### Results for crystals of four elements: elastic constant C13, elastic constant C33 and longitudinal speed of sound

The table lists elastic constant C13, elastic constant C33 and longitudinal speed of sound for 10 crystals of four elements. I calculated every value with BEEF-vdW, running VASP.

| crystal | structure | C13 (GPa) | C33 (GPa) | longitudinal speed of sound (km/s) |
|---|---|---|---|---|
| Al4Co2AgRu | I4/mmm | 125 | 203.22 | 6.3 |
| Al4Co2RhRu | I4/mmm | 114 | 333.30 | 7.0 |
| MgSn3C4N8 | R-3m | 49 | 170.07 | 5.1 |
| CaBiAsO6 | P312 | 42 | 107.14 | 5.2 |
| BaBiAsO6 | P312 | 41 | 98.32 | 4.7 |
| MgSnPbS3 | P3m1 | 40 | 96.74 | 4.3 |
| Mg2AlAgSe4 | I-42m | 40 | 56.27 | 4.2 |
| GaBAsP | R3m | 35 | 230.55 | 6.5 |
| AlGaIn2Sb4 | P-4m2 | 29 | 58.68 | 3.7 |
| MgSnPbTe3 | P3m1 | 28 | 60.45 | 3.3 |

On the whole, the elastic constant C33 rises with the longitudinal speed of sound in this table. Compare Mg2AlAgSe4 with MgSnPbTe3. The longitudinal speed of sound of Mg2AlAgSe4 is higher (4.2 km/s against 3.3 km/s), and still its elastic constant C33 of 56.27 GPa is lower than that of MgSnPbTe3, which is 60.45 GPa. A mean longitudinal speed of sound of 4.2 km/s holds for the 4 crystals that contain magnesium, compared with 5.6 km/s for the others.